# The density, electronic permittivity, static permittivity and volume per atom of crystals of the ReO3 type

The following table summarises calculated density, electronic permittivity, static permittivity and volume per atom for 6 crystals of the ReO3 type, obtained with PBEsol in VASP.

| crystal | density (g/cm³) | electronic relative permittivity | static relative permittivity | volume per atom (Å³) |
|---|---|---|---|---|
| AlF3 | 3.0 | 1.9 | 4.7 | 11.74 |
| YF3 | 3.0 | 2.0 | 6.3 | 20.31 |
| LuF3 | 5.0 | 2.0 | 6.4 | 19.41 |
| InF3 | 4.0 | 2.1 | 6.0 | 17.81 |
| GaF3 | 3.9 | 2.2 | 6.6 | 13.49 |
| ScF3 | 2.6 | 2.3 | 8.1 | 16.32 |

In these crystals, a higher static permittivity generally goes along with a higher electronic permittivity. The trend does not hold for every pair. For LuF3 the static permittivity is 6.4, higher than the 6.0 of InF3, but the electronic permittivity of LuF3 is 2.0, which is lower than the 2.1 found for InF3.

No steady rise or fall of the static permittivity is seen in AlF3 4.7, GaF3 6.6, InF3 6.0, a series whose members differ only in one element taken from successive rows of the same group. Among all entries, the highest static permittivity is found for ScF3 and the lowest static permittivity for AlF3, with values of 8.1 and 4.7 respectively.